## Table: Young's modulus and bulk modulus for crystals of space group Pm that contain germanium

The following table gives the Young's modulus and bulk modulus of 18 crystals of space group Pm that contain germanium. Every value in it was calculated with MACE-MPA-0 in MACE.

| crystal | Young's modulus (GPa) | bulk modulus (GPa) |
|---|---|---|
| Si4Ge3Sn2Pb2C5 | 77.95 | 80.1 |
| HfSiGeN4 | 82.61 | 143.5 |
| BaZrAl4Si3Ge | 86.42 | 70.0 |
| Ti3PdSi2Ge2 | 91.61 | 103.5 |
| Si5Ge5C2 | 100.37 | 86.0 |
| CoNi2AgGe4 | 105.01 | 105.2 |
| NiPd3Ge4 | 110.19 | 114.8 |
| Si14GeC | 113.34 | 78.1 |
| Ni3Pt3Si2Ge | 116.42 | 179.0 |
| Pd4SiGe3 | 116.44 | 116.0 |
| NiPd2PtGe4 | 118.54 | 123.4 |
| Ni3PdGe4 | 127.73 | 120.3 |
| VPdPt2Si2Ge2 | 149.56 | 150.0 |
| Pd2PtIrSi2Ge2 | 153.89 | 150.9 |
| Pt2Ir2SiGe3 | 180.35 | 180.2 |
| Pt3IrSi3Ge | 189.41 | 195.9 |
| Co6Ni2SiGe3 | 206.89 | 199.7 |
| HfSi2GeO8 | 365.04 | 238.8 |

I find the highest Young's modulus for HfSi2GeO8, at 365.04 GPa, and the lowest for Si4Ge3Sn2Pb2C5, at 77.95 GPa. Where the bulk modulus is higher, the Young's modulus is mostly higher as well. I would point to HfSiGeN4 and Si14GeC as a case that goes against this. Although HfSiGeN4 has the higher bulk modulus (143.5 GPa, compared with 78.1 GPa), its Young's modulus (82.61 GPa) is lower than that of Si14GeC (113.34 GPa). These calculations do not tell me whether all of these crystals can be made, and some of them exist only on paper.